Calculated values of electron affinity, mean nearest-neighbour distance, minimum direct gap and energy above the bulk are reported here for 10 single layers. All calculations used LDA as implemented in Quantum ESPRESSO 7.5.

```
crystal	electron affinity (eV)	mean nearest-neighbour distance (Å)	minimum direct gap (eV)	energy above the bulk (J/m²)
ZrS2	5.540	2.532	1.57	0.2
Sc2Te3	5.025	2.823	0.88	0.3
BP	4.463	1.836	0.82	0.2
Sb2Te3	4.441	2.993	0.93	0.4
GaGeTe	4.155	2.480	1.07	0.2
MoSeS	4.060	2.421	1.76	0.2
As	4.050	2.448	2.06	0.5
MoTe2	3.883	2.698	1.21	0.2
WSe2	3.680	2.519	1.75	0.2
MgIBr	2.840	2.734	3.40	0.1
```

The data show a tendency for minimum direct gap to decrease as electron affinity increases: entries with a larger electron affinity mostly have a smaller minimum direct gap. ZrS2 and Sb2Te3 do not follow this tendency. ZrS2 has the larger electron affinity (5.540 eV against 4.441 eV), but its minimum direct gap is larger (1.57 eV against 0.93 eV). Likewise, MoSeS has a larger electron affinity than MoTe2 (4.060 eV against 3.883 eV) and yet a minimum direct gap that is larger (1.76 eV against 1.21 eV). The electron affinity ranges from 2.840 eV for MgIBr to 5.540 eV for ZrS2.